# Computed density, volume per atom and formation energy for a set of crystals of two elements

The following table reports the density, volume per atom and formation energy of 14 crystals of two elements. All values were computed at the PBE+D3(BJ) level with VASP.

| crystal | structure | density (g/cm³) | volume per atom (Å³) | formation energy (eV/atom) |
|---|---|---|---|---|
| ZrCl3 | P6_3/mcm | 3.1 | 26.07 | -1.857 |
| Sc4Te3 | R-3m | 5.4 | 24.95 | -0.923 |
| As2Se3 | P2_1/c | 5.3 | 24.10 | -0.089 |
| InAs | P4/nmm | 6.7 | 23.37 | 0.022 |
| NiTe2 | P6_3/mmc | 7.7 | 22.50 | -0.140 |
| PtTe | NiAs type | 12.5 | 21.48 | -0.203 |
| P4Te3 | R-3m | 5.6 | 21.39 | 0.176 |
| SiSe2 | CdI2 type | 4.9 | 20.94 | -0.359 |
| CuSe | P6_3/mmc | 6.0 | 19.65 | -0.058 |
| PbO | Pbcm | 9.5 | 19.42 | -1.146 |
| LuS | NiAs type | 8.9 | 19.28 | -1.969 |
| MoS2 | CdI2 type | 5.3 | 16.87 | -0.738 |
| SiO2 | P4_12_12 | 2.4 | 13.90 | -2.820 |
| InN | WC type | 8.1 | 13.23 | 0.532 |

The volume per atom is largest for ZrCl3 (26.07 Å³) and smallest for InN (13.23 Å³). In the present data, the density gives no reliable indication of the volume per atom. The density of a crystal is the mean atomic mass divided by the volume per atom. With the mass in u and the volume in Å³, multiplication by 1.6605 gives the density in g/cm³. The density of Sc4Te3 (5.4 g/cm³) is close to that of MoS2 (5.3 g/cm³), whereas the volume per atom is clearly different, 24.95 Å³ against 16.87 Å³.